The following table gives the calculated elastic constant C33, shear modulus and band gap for each of 11 crystals that contain germanium. All values were obtained with WC in SIESTA 5.4.2.

| crystal | C33 (GPa) | shear modulus (GPa) | band gap (eV) |
|---|---|---|---|
| MgGeN2 (R-3m) | 412.78 | 151.15 | 2.058 |
| MgGeN2 (R3m) | 289.63 | 63.15 | 0.000 |
| Si3Ge (P-4m2) | 141.54 | 57.72 | 0.272 |
| HfGeO4 (I-4m2) | 234.47 | 53.75 | 2.650 |
| SiGe (P-6m2) | 184.63 | 53.07 | 0.296 |
| GeTe (R3m) | 72.42 | 37.71 | 0.494 |
| GeSn (P3m1) | 99.72 | 25.56 | 0.000 |
| MgGeAs2 (I-42d) | 64.99 | 23.74 | 0.520 |
| GeSn (P-3m1) | 101.30 | 21.98 | 0.000 |
| GePb2C (R3m) | 96.95 | 20.00 | 0.000 |
| NaGe2 (CdI2 type) | 34.43 | 16.11 | 0.000 |

In most cases, the crystals whose shear modulus is higher are also those whose elastic constant C33 is higher. One exception is GeTe. Its shear modulus of 37.71 GPa exceeds the 21.98 GPa of GeSn (P-3m1), while its elastic constant C33, at 72.42 GPa, is lower than that of GeSn (P-3m1), at 101.30 GPa. Consider, too, MgGeAs2 and GePb2C. Here MgGeAs2 has the higher shear modulus, 23.74 GPa against 20.00 GPa, while its elastic constant C33 of 64.99 GPa is lower than that of GePb2C (96.95 GPa).